The density of states near the Fermi level, change in volume per atom and distance to the site's neighbours of point defects in crystals that contain titanium, calculated

Calculated values of density of states near the Fermi level, change in volume per atom and distance to the site's neighbours follow for 9 point defects in crystals that contain titanium. Method: HSE06. Program: unnamed code.

```
crystal  crystal structure                      defect  DOS within 0.4 eV of the Fermi level (states/eV per atom)  change in volume (%)  mean distance to neighbours (Å)
TiPt8               I4/mmm                    12.5% Au                                                      0.602                 1.847                           2.8136
TiN              rock salt                    6.25% Pd                                                      0.350                 1.828                           2.2646
Ti2AlN            P6_3/mmc                    2.78% Pb                                                      0.315                 1.338                           2.6514
TiAl                P4/mmm  Cd-doped, cell of 32 atoms                                                      0.602                 0.919                           2.8902
Ti2O3                 R-3c                     4.17% F                                                      0.246                 0.544                           2.1689
Ti2O             CdI2 type  Mn-doped, cell of 27 atoms                                                      0.225                 0.489                           2.3093
Ti3In             P6_3/mmc  Pb-doped, cell of 24 atoms                                                      0.610                 0.345                           2.9521
Ti2Rh               I4/mmm   V-doped, cell of 27 atoms                                                      0.341                −0.793                           2.8590
Ti2N              I4_1/amd                        5% V                                                      0.323                −0.831                           2.0033
```

- The change in volume per atom and the density of states near the Fermi level appear unrelated across this table.
- At the top of the range in change in volume per atom stands TiPt8 with 12.5% Au, with 1.847 %. At the bottom stands Ti2N with 5% V, with −0.831 %.
- TiPt8 with 12.5% Au (1.847 %) and TiN with 6.25% Pd (1.828 %) are close in change in volume per atom, yet their density of states near the Fermi level values, 0.602 states/eV per atom and 0.350 states/eV per atom, differ clearly.